This table gives calculated values of the elastic constant C33 and Poisson's ratio for 13 crystals of three elements. All calculations were carried out with PET-OMat-S in UPET 0.3.1.

```
crystal             C33 (GPa)  Poisson's ratio
SrLi2Ga (R-3m)             30             0.31
Ga2SnTe (I-42d)            54             0.27
Li3BiO4 (I-42m)            74             0.27
Sc2SeS (R-3m)             136             0.29
Ga2InP3 (P6_3mc)          151             0.25
NiCu2Ag (P4/mmm)          168             0.35
Mn5Ni2Pt3 (P4/mmm)        193             0.32
Ti2TaW5 (I4/mmm)          307             0.40
Ta2NbMo3 (P4/mmm)         345             0.38
AlMo3C2 (P6_3/mmc)        346             0.29
Zr2Ru3N5 (R-3m)           391             0.28
Si5SnC6 (P31m)            470             0.18
Ta2VN3 (P-6)              584             0.27
```

The elastic constant C33 and the Poisson's ratio do not appear to be related in any clear way for these crystals. The 3 crystals that contain gallium have a mean elastic constant C33 of 78 GPa, compared with 301 GPa for the others.